We run optB88-vdW calculations in CP2K on 6 crystals that contain silver and collect their densities of states near the Fermi level in the table below. The structures we start from come out of an earlier relaxation with PBE, not with the method used here. We don't compute the mean atomic mass. It follows directly from the chemical formula.

| crystal | mean atomic mass (u) | DOS within 0.2 eV of the Fermi level (states/eV per atom) |
|---|---|---|
| LiZrNbAg (Pmm2) | 74.73 | 0.94 |
| InAg (P3m1) | 111.34 | 0.34 |
| KAgF3 (I4/mcm) | 40.79 | 0.25 |
| RbAgF3 (I4/mcm) | 50.07 | 0.23 |
| CsAgF3 (I4/mcm) | 59.55 | 0.23 |
| LiAgB2C2 (P-3m1) | 26.74 | 0.09 |

Density of states near the Fermi level and mean atomic mass tend to move together here: a higher density of states near the Fermi level usually comes with a higher mean atomic mass. Compare KAgF3 with CsAgF3. With 0.25 states/eV per atom against 0.23 states/eV per atom, KAgF3 has the higher density of states near the Fermi level, yet its mean atomic mass of 40.79 u comes out lower than the 59.55 u we find for CsAgF3. If we scan the density of states near the Fermi level column, LiZrNbAg comes out on top and LiAgB2C2 ends up at the bottom.